# A computational survey of maximum gap near the Fermi level and distance to the site's neighbours in scandium-doped crystals

We report the maximum gap near the Fermi level and distance to the site's neighbours of 8 scandium-doped crystals, calculated at the PBE level with the unnamed plane-wave code.

```
crystal     crystal structure                             defect  max. gap near the Fermi level (eV)  mean distance to neighbours (Å)
Zr3HfO8                  Pmm2         Sc-doped, cell of 24 atoms                                4.13                             2.10
BaZrO3                 I4/mcm         Sc-doped, cell of 30 atoms                                3.18                             2.13
ZrO2                   P2_1/c         Sc-doped, cell of 24 atoms                                3.74                             2.20
GaInN2                   R-3m         Sc-doped, cell of 28 atoms                                0.81                             2.28
SrCeO3                   P3m1         Sc-doped, cell of 30 atoms                                2.00                             2.30
Y2O3                    P-3m1         Sc-doped, cell of 45 atoms                                4.11                             2.39
AlBP2                    P3m1         Sc-doped, cell of 36 atoms                                0.42                             2.43
ZrHf2Se4S2                  –  Sc-doped, sheet, cell of 27 atoms                                0.58                             2.69
```

A larger maximum gap near the Fermi level is, for the most part, accompanied by a smaller distance to the site's neighbours. One exception is Sc-doped Y2O3 relative to Sc-doped BaZrO3. The maximum gap near the Fermi level is 4.11 eV for Sc-doped Y2O3 and 3.18 eV for Sc-doped BaZrO3, but the distance to the site's neighbours of Sc-doped Y2O3, 2.39 Å, is larger than the 2.13 Å of Sc-doped BaZrO3. A mean distance to the site's neighbours of 2.22 Å is obtained for the 5 crystals that contain oxygen, as opposed to 2.47 Å for the rest of the set.